We calculated the basal-plane product of resistivity and mean free path, c-axis Drude plasma energy, phonon-limited resistivity at 300 K and density of 13 crystals that contain tantalum with PBEsol. The calculations used the unnamed code. The table gives the results.

```
crystal           basal-plane product of resistivity and mean free path (×10⁻¹⁶ Ω m²)  c-axis Drude plasma energy (eV)  resistivity from phonons at 300 K (μΩ cm)  density (g/cm³)
TaAlIr2 (P4/mmm)                                                                8.658                              7.0                                          8            16.98
TiTa2C3 (P-3m1)                                                                 8.853                              6.8                                         16            11.62
Ta2Re3 (R-3m)                                                                   8.136                              6.5                                         14            19.50
Ta3W2 (I4/mmm)                                                                  5.497                              6.4                                          9            18.07
Ta2Be (I4/mcm)                                                                 13.579                              5.2                                         36            14.20
TaSb2 (I4/mcm)                                                                 16.324                              5.0                                         35            10.91
TaAl3 (P4/mmm)                                                                  9.650                              4.8                                         13             6.63
TaNiGe (P6_3mc)                                                                73.959                              4.2                                         44            12.25
TiTaCu (P4/nmm)                                                                 5.984                              3.5                                         23            10.69
TaNbMoP3 (P3m1)                                                                16.421                              3.4                                         24             8.52
TaVB2 (P-6m2)                                                                  49.800                              3.3                                         22             8.04
ZrTaSi (P4/nmm)                                                                13.719                              2.8                                         16             9.36
TaNbVN3 (P-6)                                                                  25.082                              2.7                                         22             9.70
```

Density and c-axis Drude plasma energy mostly rise together. A higher density usually comes with a higher c-axis Drude plasma energy. An exception is TaNbVN3. Its density of 9.70 g/cm³ is higher than the 6.63 g/cm³ of TaAl3. Its c-axis Drude plasma energy of 2.7 eV is lower than the 4.8 eV of TaAl3. The density is highest for Ta2Re3, at 19.50 g/cm³, and lowest for TaAl3, at 6.63 g/cm³.